In this round I calculated density, shear modulus and bulk modulus for 11 crystals that contain cadmium using UPET with PET-OMAD-S, and I list the values here. The mean atomic mass column is taken from the formulas and not from any of the runs.

```
crystal                mean atomic mass (u)  density (g/cm³)  shear modulus (GPa)  bulk modulus (GPa)
Sr3Al6InCd2Sb3 (P31m)                 75.31             4.61                  6.3                41.2
ZnCd3Hg4Te8 (Cm)                     139.11             6.87                 13.1                40.9
ZnCd3HgTe5 (P1)                      124.12             6.25                 14.7                41.6
CdAu3 (Cu3Au type)                   175.83            16.73                 18.8               131.2
Zn2CdHgSe4 (P3m1)                     94.96             6.22                 19.1                55.1
Zn4Cd6TeSe3S6 (P1)                    74.64             5.14                 20.7                59.5
Cd3Pb3B2C2 (P-6m2)                   100.45             8.73                 23.3                71.0
Zn7CdTe2S6 (P3m1)                     63.60             4.81                 26.5                63.9
Mg2CdAsCl3 (P4/mmm)                   48.90             3.72                 29.7                54.2
SrCd2P2 (P-3m1)                       74.88             5.38                 35.3                60.9
HfCd (P4/nmm)                        145.45            11.69                 44.0                82.8
```

I find the highest density for CdAu3, at 16.73 g/cm³, and the lowest density for Mg2CdAsCl3, at 3.72 g/cm³. As far as I can see, the mean atomic mass tends to follow the density: where the density is higher, the mean atomic mass is usually higher too. The trend fails for Zn4Cd6TeSe3S6 and Sr3Al6InCd2Sb3. Zn4Cd6TeSe3S6 leads in density, 5.14 g/cm³ to 4.61 g/cm³, and yet its mean atomic mass of 74.64 u is lower than the 75.31 u of Sr3Al6InCd2Sb3. Despite the heavier atoms of Sr3Al6InCd2Sb3, its density is below that of Zn4Cd6TeSe3S6. I attribute this to the larger room each atom takes up in Sr3Al6InCd2Sb3, with a volume per atom of 27.133 Å³ compared with 24.099 Å³, since density is mean atomic mass over volume per atom.

These results do not establish that all of the crystals can be made. Some of them exist so far only on paper.